The refractive index and mean nearest-neighbour distance in this table come from PBE calculations in VASP and cover 14 crystals of three elements. Mean atomic masses are not from the calculations but from the formulas.

| crystal | structure | long-wavelength refractive index | mean atomic mass (u) | mean nearest-neighbour distance (Å) |
|---|---|---|---|---|
| Li4SO | P4/mmm | 1.896 | 12.64 | 2.193 |
| MgZnO2 | R-3m | 2.017 | 30.42 | 2.137 |
| MgZn3O4 | Pm-3m | 2.217 | 35.56 | 2.159 |
| AlGa5N6 | P3m1 | 2.382 | 38.30 | 1.950 |
| CsClO4 | F-43m | 1.446 | 38.73 | 1.791 |
| TaBO4 | I4_1/amd | 2.275 | 42.63 | 1.578 |
| Mg3Se2S | Imm2 | 2.110 | 43.82 | 2.511 |
| HfSiO4 | I4_1/amd | 1.982 | 45.10 | 1.720 |
| Zn2CdS3 | Imm2 | 2.460 | 56.56 | 2.389 |
| TaInO4 | Cmmm | 2.239 | 59.96 | 2.023 |
| RbTaO3 | cubic perovskite | 2.399 | 62.88 | 2.203 |
| Zn4Se3S | P-43m | 2.645 | 66.31 | 2.420 |
| Y2TeO2 | I4/mmm | 2.723 | 67.48 | 2.489 |
| La2TeO2 | I4/mmm | 2.656 | 87.48 | 2.632 |

- Crystals with a higher refractive index mostly have a higher mean atomic mass as well, though not in every case.
- AlGa5N6 does not fit the trend. Compared with HfSiO4, its refractive index is higher (2.382 against 1.982), while its mean atomic mass is lower (38.30 u against 45.10 u).
- The highest refractive index in the table belongs to Y2TeO2 (2.723), the lowest to CsClO4 (1.446).